Change in volume per atom and distance to the site's neighbours for a set of point defects in crystals that contain boron

For this part of the work we calculated the change in volume per atom and distance to the site's neighbours of 9 point defects in crystals that contain boron, using PBE as implemented in GPAW, and the results are collected in the table below.

\begin{tabular}{lrrrr}
\hline
crystal & crystal structure & defect & change in volume (\%) & mean distance to neighbours (Å) \\
\hline
LuNi2B2C & I4/mmm & 25\% N & -0.62 & 1.341 \\
CrWB8 & C2/m & 6.25\% C & -0.76 & 1.753 \\
TaB2 & P6/mmm & 6.25\% P, +0.75\% biaxial strain in the (0001) plane & 2.65 & 1.914 \\
Nb3B4 & Immm & 16.7\% Cr, −2\% biaxial strain in the (001) plane & -1.50 & 2.413 \\
Ta2VB6 & R-3m & Mo-doped, cell of 36 atoms & 0.71 & 2.433 \\
AlBSb2 & P-4m2 & 25\% Zn & 5.36 & 2.580 \\
Mg3B2S6 & Pnnm & 8.33\% Sb & 1.37 & 2.736 \\
LiGeB4 & Pmmm & Pb-doped, cell of 24 atoms & 7.57 & 2.782 \\
AgBS2 & I-42d & 25\% Pb & 2.80 & 2.883 \\
\hline
\end{tabular}

Looking across the table, the distance to the site's neighbours and the change in volume per atom mostly move together, so that a larger distance to the site's neighbours usually comes with a larger change in volume per atom. Against this trend, Nb3B4 with 16.7% Cr combines a larger distance to the site's neighbours than LuNi2B2C with 25% N (2.413 Å versus 1.341 Å) with a change in volume per atom that is smaller (-1.50 % versus -0.62 %). The comparison of Mo-doped Ta2VB6 with TaB2 with 6.25% P also runs against the trend, since Mo-doped Ta2VB6 reaches a larger distance to the site's neighbours (2.433 Å versus 1.914 Å) but its change in volume per atom (0.71 %) is smaller than that of TaB2 with 6.25% P (2.65 %). Of all the entries, AgBS2 with 25% Pb shows the largest distance to the site's neighbours, namely 2.883 Å, and LuNi2B2C with 25% N the smallest, namely 1.341 Å. Although the distance to the site's neighbours of Mg3B2S6 with 8.33% Sb (2.736 Å) is very close to that of Pb-doped LiGeB4 (2.782 Å), the two differ clearly in change in volume per atom, with 1.37 % against 7.57 %.